Calculated transverse speed of sound, shear modulus and mean nearest-neighbour distance for crystals of space group P4mm

The table below lists the transverse speed of sound, shear modulus and mean nearest-neighbour distance of 12 crystals of space group P4mm, calculated with MACE-MPA-0 in MACE.

| crystal | transverse speed of sound (km/s) | shear modulus (GPa) | mean nearest-neighbour distance (Å) |
|---|---|---|---|
| FeCo2Ni3 | 3.2 | 92 | 2.4808 |
| BaSrHfSnO6 | 3.5 | 90 | 2.2314 |
| NiPd | 2.6 | 69 | 2.5650 |
| LaY7H8O8 | 3.7 | 67 | 2.2866 |
| KLaTiRuO6 | 3.4 | 65 | 2.0976 |
| Th2SbIO2 | 2.5 | 59 | 2.6995 |
| MnZn2Al2Ni3 | 2.8 | 54 | 2.5102 |
| Ga2CoNi | 2.5 | 54 | 2.5050 |
| MnZnAlCu | 2.8 | 52 | 2.5996 |
| CaNbNO2 | 3.3 | 46 | 2.0320 |
| Cu2AgPt | 1.9 | 44 | 2.6094 |
| Ni3Ag3Sn2 | 1.7 | 28 | 2.6912 |

Of all the crystals listed, LaY7H8O8 comes out with the highest transverse speed of sound (3.7 km/s), while Ni3Ag3Sn2 has the lowest (1.7 km/s). As a rule, the transverse speed of sound goes down as the mean nearest-neighbour distance goes up, though not in every case. LaY7H8O8 and CaNbNO2 go against this: LaY7H8O8 has a mean nearest-neighbour distance of 2.2866 Å and CaNbNO2 one of 2.0320 Å, but the transverse speed of sound is 3.7 km/s for LaY7H8O8 and 3.3 km/s for CaNbNO2, so that of LaY7H8O8 is higher. MnZnAlCu and Ga2CoNi are a further exception. MnZnAlCu has the larger mean nearest-neighbour distance (2.5996 Å against 2.5050 Å), yet its transverse speed of sound is higher (2.8 km/s against 2.5 km/s). Averaged over the 5 crystals that contain oxygen, the transverse speed of sound is 3.3 km/s. For the rest it is 2.5 km/s.